## Calculated band gap and effective hole mass of crystals that contain scandium

Here we collect the band gap and effective hole mass of 20 crystals that contain scandium. The values come from calculations with PBE, run in CP2K. A separate relaxation with LDA gave the crystal structures used here.

| crystal | band gap (eV) | hole mass (mₑ) |
|---|---|---|
| Sc2TaNbO8 (P-1) | 3.9 | 2.56 |
| LuY2ScTa4O16 (C2) | 3.9 | 2.02 |
| LaScO3 (P3m1) | 3.6 | 1.98 |
| La3ScO6 (Cm) | 3.6 | 2.06 |
| ScZnAlO4 (R3m) | 3.4 | 1.72 |
| La2ScNbO7 (Ama2) | 3.3 | 1.48 |
| LaScO3 (C2/m) | 3.3 | 2.22 |
| LuScAl2O6 (I-42m) | 3.1 | 1.11 |
| La2ScAlO6 (P4/mmm) | 2.8 | 0.75 |
| ScHf2NbO8 (Cmm2) | 2.7 | 1.94 |
| Sc2CdS4 (Ama2) | 1.8 | 0.61 |
| Sr2ScNbO6 (Amm2) | 1.5 | 1.53 |
| LuSc2BiO6 (P4/mmm) | 1.3 | 1.87 |
| Sc3In2N5 (Immm) | 1.0 | 0.52 |
| Sc5GaN6 (P-62m) | 0.8 | 0.38 |
| YScGaN3 (P3m1) | 0.8 | 0.64 |
| YSc2In2N5 (R3m) | 0.7 | 0.41 |
| Sc3GaIn2N6 (C2/m) | 0.6 | 0.59 |
| LuScAlN3 (Imm2) | 0.3 | 0.38 |
| Sc4GaN5 (R-3m) | 0.3 | 0.65 |

Among these crystals, 7 contain nitrogen. Their mean band gap is 0.6 eV. For the rest it is 2.9 eV. The band gap tends to follow the effective hole mass. When the effective hole mass is larger, the band gap is mostly larger. LuSc2BiO6 and LuScAl2O6 break the pattern. The effective hole mass is 1.87 mₑ for LuSc2BiO6 and 1.11 mₑ for LuScAl2O6. The band gap is 1.3 eV for LuSc2BiO6 and 3.1 eV for LuScAl2O6, so that of LuSc2BiO6 is smaller.